## Computed values for crystals of the CsCl type: formation energy, lattice parameter a and Fermi velocity

The following table gives calculated values for 8 crystals of the CsCl type: the formation energy, lattice parameter a and Fermi velocity, obtained with PBEsol in SIESTA.

```
crystal	formation energy (eV/atom)	a (Å)	mean Fermi velocity (×10⁵ m/s)
ZnCu	-0.14	2.901	13.7
VRe	-0.36	3.013	5.2
VMo	-0.13	3.044	6.7
ZrNi	-0.34	3.152	4.6
TaMo	-0.19	3.200	8.1
NbMo	-0.13	3.201	8.7
GeSb	0.26	3.577	14.5
SnSb	0.07	3.776	13.2
```

Crystals with a higher formation energy tend to have a higher Fermi velocity as well, though not without exception. Compare VMo with ZnCu: the formation energy is higher for VMo (−0.13 eV/atom) than for ZnCu (−0.14 eV/atom), while the Fermi velocity of VMo (6.7 ×10⁵ m/s) is lower than that of ZnCu (13.7 ×10⁵ m/s). This is an exception to the tendency. Of the crystals in the table, GeSb has the highest formation energy (0.26 eV/atom) and VRe has the lowest formation energy (−0.36 eV/atom).